**Crystals that contain selenium and their computed mean nearest-neighbour distance and effective electron mass**

Below are mean nearest-neighbour distance and effective electron mass of 11 crystals that contain selenium. They come from HSE06 calculations run in the unnamed plane-wave code.

| crystal | mean nearest-neighbour distance (Å) | electron mass (mₑ) |
|---|---|---|
| CuAgHgSnSe4 (I-4) | 2.5135 | 0.04 |
| Ag2HgSnSe4 (I-42m) | 2.5981 | 0.06 |
| CdSe (zinc blende) | 2.6604 | 0.11 |
| TlCu2BSe4 (I-4) | 2.2479 | 0.11 |
| In2Cu2SeS3 (C2) | 2.3895 | 0.13 |
| GaAg2BSe4 (I-4) | 2.2663 | 0.14 |
| CaMgGaAgSe4 (I-4) | 2.5309 | 0.20 |
| Hg3PbSe4 (P-43m) | 2.7246 | 0.34 |
| Cu4SeC4S3N4 (R3m) | 1.4857 | 0.50 |
| YBiSeO2 (Cmcm) | 2.4583 | 0.56 |
| ScCuSe2 (I-42d) | 2.4976 | 0.93 |

Between the mean nearest-neighbour distance and the effective electron mass, this table shows no clear connection. The 4 crystals that contain silver have a mean effective electron mass of 0.11 mₑ. The others average 0.38 mₑ.

ScCuSe2 has the largest effective electron mass in the table, at 0.93 mₑ. CuAgHgSnSe4 has the smallest, at 0.04 mₑ. The mean nearest-neighbour distance hardly separates CaMgGaAgSe4 (2.5309 Å) from ScCuSe2 (2.4976 Å). The effective electron mass does, at 0.20 mₑ and 0.93 mₑ.